## Films with (110) faces: surface energy and mean nearest-neighbour distance

For 9 films with (110) faces, the table gives the surface energy and mean nearest-neighbour distance as calculated with MEAM in LAMMPS.

```
crystal       crystal structure    film  surface energy (J/m²)  mean nearest-neighbour distance (Å)
Mo(110)                     bcc   8.9 Å                   2.84                                2.725
Ni(110)                     fcc   6.2 Å                   2.18                                2.440
FePd(110)                P4/mmm   9.4 Å                   2.06                                2.630
MnFeNi2(110)             P4/mmm   5.6 Å                   1.94                                2.465
AlN(110)            zinc blende   4.6 Å                   1.80                                1.871
Pd(110)                     fcc   4.2 Å                   1.65                                2.628
AlNi(110)             CsCl type  12.1 Å                   1.65                                2.490
Mn2FeNi(110)             P4/mmm   8.0 Å                   1.42                                2.497
NiCu(110)             CsCl type   4.0 Å                   1.13                                2.471
```

The table places Mo(110) at one end of the mean nearest-neighbour distance range, with 2.725 Å, and AlN(110) at the other, with 1.871 Å. The surface energy does not follow the mean nearest-neighbour distance in any clear way here. Ni(110) and NiCu(110) have nearly the same mean nearest-neighbour distance (2.440 Å and 2.471 Å), but clearly different surface energies (2.18 J/m² and 1.13 J/m²).